Crystals that contain boron, with calculated mean nearest-neighbour distance and density

The following 8 crystals that contain boron were calculated with revPBE in Quantum ESPRESSO, and the table reports their mean nearest-neighbour distance and density.

| crystal | mean nearest-neighbour distance (Å) | density (g/cm³) |
|---|---|---|
| Zr6SiSnB (P-6) | 2.73 | 6.5 |
| Hf6SiSnB (P-6) | 2.69 | 11.7 |
| Ti6SiSnB (P-6) | 2.53 | 5.1 |
| Cr6SiSnB (P-6) | 2.31 | 6.9 |
| VAlB4 (Pmmm) | 1.93 | 4.1 |
| B4AsN3 (P-43m) | 1.70 | 4.2 |
| BN (zinc blende) | 1.57 | 3.4 |
| BN (wurtzite) | 1.57 | 3.4 |

Going down the group, the density grows with every step (Ti6SiSnB 5.1 g/cm³, Zr6SiSnB 6.5 g/cm³, Hf6SiSnB 11.7 g/cm³). In general, the density rises with the mean nearest-neighbour distance, though not in every case. The trend does not hold for Zr6SiSnB and Hf6SiSnB. Although the mean nearest-neighbour distance of Zr6SiSnB is larger (2.73 Å compared with 2.69 Å), its density of 6.5 g/cm³ is lower than the 11.7 g/cm³ of Hf6SiSnB. For Zr6SiSnB the mean nearest-neighbour distance is 2.73 Å and the density 6.5 g/cm³. For Hf6SiSnB the values are 2.69 Å and 11.7 g/cm³, so only the density differs appreciably. Averaged over the 4 crystals that contain silicon, the density is 7.5 g/cm³. The remaining crystals average 3.8 g/cm³.